The table below lists the formation energy, effective electron mass, band gap and volume per atom of 10 crystals that contain barium, all calculated with PBE+D3(BJ) in SIESTA.

| crystal | structure | formation energy (eV/atom) | electron mass (mₑ) | band gap (eV) | volume per atom (Å³) |
|---|---|---|---|---|---|
| Ba2LaSbO6 | C2/m | −2.69 | 0.5 | 3.3 | 16.50 |
| Ba2SrSn3O9 | P-3m1 | −2.28 | 0.1 | 0.3 | 14.41 |
| BaSr2Sn3O9 | P-3m1 | −2.26 | 0.1 | 0.5 | 14.17 |
| BaAuTeF | P4/nmm | −1.98 | 0.3 | 0.9 | 23.87 |
| K3Ba2NaSn2O8 | P1 | −1.93 | 0.4 | 1.5 | 17.07 |
| KBa2Na3Sn2O8 | P1 | −1.93 | 0.3 | 1.4 | 16.10 |
| KBaNaSnO4 | P-1 | −1.93 | 0.3 | 1.3 | 16.66 |
| Ba3ZnP2S | P4/mmm | −1.29 | 0.4 | 0.4 | 32.61 |
| Ba2NaLiAs2 | P-62m | −1.04 | 0.2 | 0.8 | 28.19 |
| Ba2NaLiBi2 | P-62m | −0.89 | 0.1 | 0.5 | 34.28 |

On the whole, formation energy and volume per atom rise together here: a higher formation energy usually comes with a larger volume per atom. The trend does not hold for BaSr2Sn3O9 and Ba2LaSbO6. BaSr2Sn3O9 has a higher formation energy than Ba2LaSbO6 (−2.26 eV/atom and −2.69 eV/atom). Its volume per atom of 14.17 Å³ is still smaller than the 16.50 Å³ of Ba2LaSbO6.